This page gives calculated band gap and electronic permittivity for 6 crystals that contain aluminium. The calculations were done in Quantum ESPRESSO at the PBE+D2 level. These calculations start from structures that had already been relaxed with PBEsol. The mean atomic mass is simply derived from the formula, so it does not depend on the calculations.

<table>
<tr><th>crystal</th><th>structure</th><th>band gap (eV)</th><th>electronic relative permittivity</th><th>mean atomic mass (u)</th></tr>
<tr><td>AlAs</td><td>wurtzite</td><td>1.7</td><td>9.374</td><td>51</td></tr>
<tr><td>AlP</td><td>wurtzite</td><td>1.9</td><td>8.193</td><td>29</td></tr>
<tr><td>YAlN2</td><td>P3m1</td><td>1.8</td><td>6.118</td><td>36</td></tr>
<tr><td>ScAl3N4</td><td>P-43m</td><td>3.3</td><td>5.306</td><td>23</td></tr>
<tr><td>GaAlN2</td><td>P3m1</td><td>2.9</td><td>5.085</td><td>31</td></tr>
<tr><td>AlN</td><td>wurtzite</td><td>4.2</td><td>4.523</td><td>20</td></tr>
</table>

On the whole, the mean atomic mass and the band gap move in opposite directions: a higher mean atomic mass tends to come with a smaller band gap. The trend breaks for GaAlN2 and AlP. GaAlN2 has a mean atomic mass of 31 u and AlP one of 29 u, yet the band gap is 2.9 eV for GaAlN2 and 1.9 eV for AlP, so larger for GaAlN2.